The table lists shear modulus, bulk modulus and lattice parameter a for 7 crystals with the zinc-blende structure, calculated with PBE+U in VASP 6.6.1.

```
crystal  shear modulus (GPa)  bulk modulus (GPa)  a (Å)
CuCl                      12               41.56   5.46
ZnSe                      28               56.75   5.70
CuBr                      12               36.33   5.76
MgSe                      16               45.38   5.99
CuI                       13               32.33   6.13
CdSe                      15               45.28   6.20
HgSe                      14               42.46   6.27
```

- No crystal in the table exceeds HgSe in lattice parameter a (6.27 Å), and none falls below CuCl (5.46 Å).
- Here the shear modulus gives no clear indication of the lattice parameter a.
- Averaged over the 4 crystals that contain selenium, the lattice parameter a is 6.04 Å, against 5.78 Å for the rest.
- The lattice parameter a increases at each step down the group: CuCl 5.46 Å, CuBr 5.76 Å, CuI 6.13 Å.